Computed volume per atom and formation energy of crystals that contain gallium

Listed below are 11 crystals that contain gallium together with their volume per atom and formation energy. These quantities were computed with PBEsol, and the calculations were run in the unnamed plane-wave code. The column for mean atomic mass is derived from the composition of each crystal rather than from the calculations.

| crystal | structure | volume per atom (Å³) | formation energy (eV/atom) | mean atomic mass (u) |
|---|---|---|---|---|
| AlGa7Pt4 | P-43m | 17.2 | -0.6233 | 108 |
| GaAg2BTe2Se2 | C2 | 23.9 | -0.1128 | 89 |
| Ga4GeSn3 | I-42m | 21.5 | 0.0532 | 88 |
| Ga4SbAs2P | P3m1 | 23.4 | -0.2381 | 73 |
| YGa6 | Pm-3m | 28.5 | 0.4792 | 72 |
| Al3GaIn2As6 | C2 | 24.5 | -0.3223 | 69 |
| Al2GaAs3 | P3m1 | 22.8 | -0.3945 | 58 |
| AlGaIn2P4 | R3m | 22.8 | -0.3211 | 56 |
| Ga5InN6 | P3m1 | 12.0 | -0.4463 | 46 |
| AlGa2AsN2 | Pm | 15.1 | -0.3838 | 45 |
| Sc2AlGaSiO8 | Cm | 10.4 | -2.8546 | 26 |

As a rule, though with some deviations, the crystals whose formation energy is higher are also those whose volume per atom is larger. Ga4GeSn3 and Al3GaIn2As6 do not follow the tendency. The formation energy is 0.0532 eV/atom for Ga4GeSn3 and -0.3223 eV/atom for Al3GaIn2As6, so higher for Ga4GeSn3, while the volume per atom of Ga4GeSn3 (21.5 Å³) is smaller than that of Al3GaIn2As6 (24.5 Å³). Among the crystals in the table, YGa6 has the highest formation energy, at 0.4792 eV/atom, and Sc2AlGaSiO8 has the lowest formation energy, at -2.8546 eV/atom.